Band gap, ionisation energy and electron affinity for a set of films with (11-20) faces

This table collects calculated band gap, ionisation energy and electron affinity for 10 films with (11-20) faces. The calculations were carried out in VASP with HSE06. Prior to the calculations reported here, each structure was relaxed with PBEsol.

| crystal | crystal structure | film | band gap (eV) | ionisation energy (eV) | electron affinity (eV) |
|---|---|---|---|---|---|
| MgSnN2(11-20) | R3m | 6.8 Å | 1.38 | 5.83 | 4.45 |
| LiInTe2(11-20) | P3m1 | 11.3 Å | 1.71 | 5.90 | 4.19 |
| HgTe(11-20) | wurtzite | 11.5 Å | 1.22 | 5.38 | 4.16 |
| AlAs(11-20) | wurtzite | 12.0 Å | 2.24 | 5.86 | 3.63 |
| AlGaSbAs(11-20) | P3m1 | 4.2 Å | 2.28 | 5.85 | 3.57 |
| GaInSb2(11-20) | P3m1 | 4.5 Å | 1.90 | 5.45 | 3.55 |
| Zn2TeSe(11-20) | P3m1 | 8.3 Å | 2.90 | 6.03 | 3.13 |
| CuCl(11-20) | wurtzite | 5.6 Å | 3.70 | 6.66 | 2.95 |
| Mg5SeS4(11-20) | R3m | 8.1 Å | 4.05 | 6.95 | 2.90 |
| Mg3ZnO4(11-20) | R-3m | 6.0 Å | 2.94 | 5.80 | 2.87 |

Of the crystals in the table, Mg5SeS4(11-20) has the largest band gap (4.05 eV) and HgTe(11-20) has the smallest band gap (1.22 eV). There is a general tendency for the band gap to be smaller where the electron affinity is larger. MgSnN2(11-20) and HgTe(11-20) are a case where the tendency fails, since MgSnN2(11-20) has the larger electron affinity (4.45 eV compared with 4.16 eV) but a band gap that is larger (1.38 eV compared with 1.22 eV).